### Crystals of space group R-3m that contain selenium: density, minimum direct gap, lattice parameter c and mean nearest-neighbour distance

The table below gathers 7 crystals of space group R-3m that contain selenium and gives their density, minimum direct gap, lattice parameter c and mean nearest-neighbour distance, all calculated with vdW-DF-C09 in SIESTA.

```
crystal	density (g/cm³)	minimum direct gap (eV)	c (Å)	mean nearest-neighbour distance (Å)
KYSe2	4.224	2.7	22.599	2.9628
CsYSe2	5.057	2.5	24.682	3.0343
CsLaSe2	5.106	2.3	24.673	3.1616
CsScSe2	4.955	2.0	24.473	2.9205
CsBiSe2	6.283	1.4	24.614	3.1126
NaBiSe2	6.085	1.3	20.994	2.9766
MgZnSe2	5.264	0.9	18.680	2.6737
```

As a rule, crystals with a larger minimum direct gap here have a lower density, though the pattern is not without exceptions. Not every crystal follows suit. Although CsBiSe2 exceeds MgZnSe2 in minimum direct gap, with 1.4 eV against 0.9 eV, its density of 6.283 g/cm³ is higher than that of MgZnSe2, which is 5.264 g/cm³. Going down the group for one element while the rest stays fixed gives an uneven path for the minimum direct gap: CsScSe2 2.0 eV, CsYSe2 2.5 eV, CsLaSe2 2.3 eV.